The table lists the volume per atom, maximum zone-centre phonon frequency without LO shift, band gap and minimum optical phonon frequency of 7 crystals of space group Imm2, calculated with r2SCAN in VASP 6.6.1.

| crystal | volume per atom (Å³) | max. phonon at Γ, no LO shift (cm⁻¹) | band gap (eV) | min. optical phonon at Γ (cm⁻¹) |
|---|---|---|---|---|
| AlGa2Sb3 | 29.12 | 318.1 | 0.855 | 59.5 |
| AlGa2SbAs2 | 24.85 | 362.1 | 0.844 | 63.1 |
| Al5SbAs2P2 | 23.07 | 435.3 | 1.220 | 66.1 |
| GaIn2SbN2 | 19.03 | 539.5 | 0.000 | 71.3 |
| Si3Ge | 20.69 | 499.2 | 0.583 | 80.5 |
| Al2GaAsP2 | 21.19 | 440.2 | 1.773 | 111.0 |
| TaNbAs2 | 17.48 | 265.4 | 0.000 | 132.2 |

The table shows a tendency for band gap and volume per atom to increase together: where the band gap is larger, the volume per atom is mostly larger. Al2GaAsP2 and AlGa2Sb3 run against this tendency. The band gap of Al2GaAsP2 is larger (1.773 eV against 0.855 eV), yet its volume per atom is smaller (21.19 Å³ against 29.12 Å³). Averaged over the 4 crystals that contain aluminium, the band gap is 1.173 eV. For the remaining crystals the mean is 0.194 eV.